Using VASP 6.6.1 at the mBJ level, we calculated the minimum direct gaps of 11 crystals of space group R3m. The results are tabulated below. All structures were first relaxed with PBE+D3(BJ) and then used unchanged in the calculations. Note on the mean atomic mass: it follows from the composition and is not an output of the calculations.

| crystal | mean atomic mass (u) | minimum direct gap (eV) |
|---|---|---|
| In2TeSe | 109 | 0.745 |
| As2Te2Se | 97 | 0.152 |
| CuI | 95 | 2.359 |
| As2Te2S | 87 | 0.287 |
| Ga2TeSe | 87 | 1.113 |
| WMoS4 | 68 | 1.544 |
| Al2TeSe | 65 | 2.145 |
| LiLuH2F2 | 37 | 6.893 |
| LiInH2F2 | 27 | 5.410 |
| LiYH2F2 | 23 | 5.564 |
| LiScH2F2 | 15 | 4.826 |

LiLuH2F2 tops the table for minimum direct gap with 6.893 eV, while As2Te2Se comes last with 0.152 eV. On the whole, the minimum direct gap tends to fall as the mean atomic mass rises. The tendency does not hold for LiLuH2F2 and LiScH2F2. The mean atomic mass is 37 u for LiLuH2F2 and 15 u for LiScH2F2, while the minimum direct gap is 6.893 eV and 4.826 eV respectively, so the minimum direct gap of LiLuH2F2 is larger. For the 4 entries that contain fluorine, the mean minimum direct gap comes to 5.673 eV. For all other entries it is 1.192 eV. A steady fall in the minimum direct gap is seen when a single element is taken down its group: Al2TeSe 2.145 eV, Ga2TeSe 1.113 eV, In2TeSe 0.745 eV.